Layer spacing, ionisation energy and energy above the bulk for a set of sheets that contain zirconium

The table lists the layer spacing, ionisation energy and energy above the bulk of 9 sheets that contain zirconium, calculated with PBE+D3(BJ) in GPAW.

```
crystal	layer spacing (Å)	ionisation energy (eV)	energy above the bulk (J/m²)
ZrSn3S8	5.820	6.60	0.4
ZrSnS4	5.794	6.56	0.4
ZrHf3S8	5.779	6.34	0.4
ZrHfSeS3	5.870	5.99	0.4
ZrSn3Se8	6.048	5.98	0.4
ZrHf2Se3S3	5.952	5.75	0.4
Zr2HfSnSe8	6.108	5.64	0.4
Zr2TiSe3S3	5.845	5.55	0.5
ZrCl2	6.452	3.97	0.3
```

Highest value of ionisation energy: ZrSn3S8, 6.60 eV. Lowest value: ZrCl2, 3.97 eV. A higher ionisation energy generally goes with a smaller layer spacing. Compare ZrSn3Se8 with Zr2TiSe3S3: the ionisation energy is 5.98 eV and 5.55 eV, so ZrSn3Se8 has the higher ionisation energy. The layer spacing of ZrSn3Se8 (6.048 Å) is nevertheless larger than that of Zr2TiSe3S3 (5.845 Å). The same deviation also occurs for ZrSn3S8 and ZrHf3S8. With 6.60 eV, ZrSn3S8 has the higher ionisation energy of the two (ZrHf3S8: 6.34 eV), yet its layer spacing of 5.820 Å is larger than the 5.779 Å of ZrHf3S8.